**Calculated mean nearest-neighbour distance and density of states near the Fermi level for sheets that contain gallium**

Here are 9 sheets that contain gallium. The mean nearest-neighbour distance and density of states near the Fermi level in each row come from LDA calculations run in CP2K.

| crystal | form | mean nearest-neighbour distance (Å) | DOS within 0.2 eV of the Fermi level (states/eV per atom) |
|---|---|---|---|
| Ga2GeSe4 | single layer | 2.532 | 0.178 |
| AlGa2Sb3Te9 | single layer | 2.836 | 0.239 |
| Ga2TeSeS | single layer | 2.518 | 0.256 |
| ScGaGeTe4 | single layer | 2.762 | 0.356 |
| Ga2Te2Se | single layer | 2.702 | 0.389 |
| GaSb | parallel, Sb over Sb | 2.735 | 0.403 |
| GaHgSe2 | single layer | 2.517 | 0.546 |
| NaGaSe2 | single layer | 2.633 | 1.244 |
| NaGaSeS | single layer | 2.546 | 1.260 |

The density of states near the Fermi level ranges from 0.178 states/eV per atom for Ga2GeSe4 up to 1.260 states/eV per atom for NaGaSeS. In this table the mean nearest-neighbour distance and the density of states near the Fermi level show no clear relation. Averaged over the 4 crystals that contain tellurium, the density of states near the Fermi level is 0.310 states/eV per atom. Over the remaining ones it is 0.726 states/eV per atom.